**Calculated densities of crystals of space group P4/mmm that contain tellurium**

For 9 crystals of space group P4/mmm that contain tellurium, the densities were calculated with PBE using the unnamed plane-wave code and are given below. The mean atomic mass listed in the table is obtained from the formula alone.

```json
[
  {"crystal": "RuTe3", "density (g/cm³)": 7.513, "mean atomic mass (u)": 120.97},
  {"crystal": "BBiTe3", "density (g/cm³)": 6.596, "mean atomic mass (u)": 120.52},
  {"crystal": "MgZn3Te4", "density (g/cm³)": 6.125, "mean atomic mass (u)": 91.36},
  {"crystal": "In2Te2S", "density (g/cm³)": 4.968, "mean atomic mass (u)": 103.38},
  {"crystal": "SiSnTeSe3", "density (g/cm³)": 4.714, "mean atomic mass (u)": 85.22},
  {"crystal": "Be3Te", "density (g/cm³)": 4.636, "mean atomic mass (u)": 38.66},
  {"crystal": "TiSnTe3", "density (g/cm³)": 4.492, "mean atomic mass (u)": 109.88},
  {"crystal": "Mg3Te2O", "density (g/cm³)": 4.288, "mean atomic mass (u)": 57.35},
  {"crystal": "Mg5Te2", "density (g/cm³)": 3.431, "mean atomic mass (u)": 53.82}
]
```

As a rule, crystals whose mean atomic mass is higher also have a higher density. An exception is formed by TiSnTe3 and MgZn3Te4: TiSnTe3 has the higher mean atomic mass (109.88 u against 91.36 u), yet its density is lower (4.492 g/cm³ against 6.125 g/cm³). The lower density of TiSnTe3 relative to MgZn3Te4 is due to the larger volume per atom of TiSnTe3, 40.6 Å³ as opposed to 24.8 Å³, which more than offsets its heavier atoms. Likewise, Mg3Te2O is found to have a higher mean atomic mass than Be3Te, 57.35 u as opposed to 38.66 u, while its density is nevertheless lower, with 4.288 g/cm³ for Mg3Te2O and 4.636 g/cm³ for Be3Te. More room is taken up by each atom in Mg3Te2O than in Be3Te (22.2 Å³ against 13.8 Å³). This accounts for the lower density of Mg3Te2O, even though its atoms are heavier. The highest density in the table is found for RuTe3 (7.513 g/cm³), the lowest for Mg5Te2 (3.431 g/cm³).